Listed here are 12 films with (110) faces together with their mean nearest-neighbour distance and density of states near the Fermi level. The calculations used LDA as implemented in CP2K.

| crystal | crystal structure | film | mean nearest-neighbour distance (Å) | DOS within 0.2 eV of the Fermi level (states/eV per atom) |
|---|---|---|---|---|
| Si2Sn(110) | I4_1/amd | 5.2 Å | 2.42 | 0.555 |
| Al5Co2(110) | – | 10 Å, Co at the surface | 2.37 | 0.642 |
| YCu(110) | – | 7 Å, Y at the surface | 2.83 | 0.883 |
| YAl(110) | CsCl type | 15.1 Å | 3.04 | 0.483 |
| TiAl4(110) | C2/m | 9.0 Å | 2.64 | 0.636 |
| ZnCo2Ge(110) | Heusler | 8.0 Å | 2.38 | 0.789 |
| Mo(110) | bcc | 6.7 Å | 2.63 | 0.973 |
| CoNiMo2(110) | Pmmm | 8.6 Å | 2.50 | 0.956 |
| AlCo(110) | CsCl type | 6.0 Å | 2.38 | 0.828 |
| CoNiSi4(110) | I4_1/amd | 3.8 Å | 2.26 | 0.501 |
| AlSb(110) | Cmcm | 16.7 Å | 2.72 | 0.396 |
| TiN(110) | rock salt | 9.0 Å | 2.02 | 0.374 |

Of all entries, YAl(110) has the largest mean nearest-neighbour distance (3.04 Å) and TiN(110) the smallest (2.02 Å). Density of states near the Fermi level does not follow mean nearest-neighbour distance in any clear way here. Close in mean nearest-neighbour distance, at 2.42 Å and 2.38 Å, the crystals Si2Sn(110) and AlCo(110) are far apart in density of states near the Fermi level, at 0.555 states/eV per atom and 0.828 states/eV per atom.